# Point defects in crystals that contain indium compared by maximum shift of a host atom and defect formation energy

The table lists maximum shift of a host atom and defect formation energy for 10 point defects in crystals that contain indium, all calculated with SevenNet-l3i5 in SevenNet.

| crystal | crystal structure | defect | max. shift of a host atom (Å) | defect formation energy (eV) |
|---|---|---|---|---|
| Sc4In3N7 | C2/m | Sc-on-In antisite (site 2 of 2), cell of 28 atoms | 0.07 | -4.48 |
| AlIn4AsP4 | R3m | Li interstitial, cell of 31 atoms | 0.09 | -0.46 |
| GaInTeSe | – | Se-on-Te antisite, sheet, cell of 36 atoms | 0.08 | -0.39 |
| GaInN2 | P3m1 | H interstitial, cell of 37 atoms | 0.53 | 0.32 |
| Ga2InAu2 | P6_3/mmc | Au-on-In antisite, cell of 30 atoms | 0.03 | 0.56 |
| In5AsP4 | R3m | Cu interstitial, cell of 31 atoms | 0.08 | 1.01 |
| Ga2InSb2P | Imm2 | Ga vacancy (next to 2 P and 2 Sb), cell of 29 atoms | 0.33 | 1.64 |
| In3AsP2 | P3m1 | P vacancy (site 2 of 2), cell of 23 atoms | 0.23 | 2.16 |
| GaIn3O6 | R3 | In interstitial, cell of 41 atoms | 0.63 | 4.74 |
| Ga3InO6 | Cm | Ga vacancy (site 1 of 3), cell of 29 atoms | 0.84 | 8.66 |

As a rule, a larger maximum shift of a host atom goes with a higher defect formation energy in this table. The Li interstitial in AlIn4AsP4 runs against this: its maximum shift of a host atom is larger than that of the Au-on-In antisite in Ga2InAu2 (0.09 Å against 0.03 Å), yet its defect formation energy, -0.46 eV, is lower than the 0.56 eV of the Au-on-In antisite in Ga2InAu2. The Ga vacancy in Ga3InO6 shows the highest defect formation energy here (8.66 eV), the Sc-on-In antisite in Sc4In3N7 the lowest (-4.48 eV). All defects here are neutral. Their energies refer to atoms exchanged with the pure elements.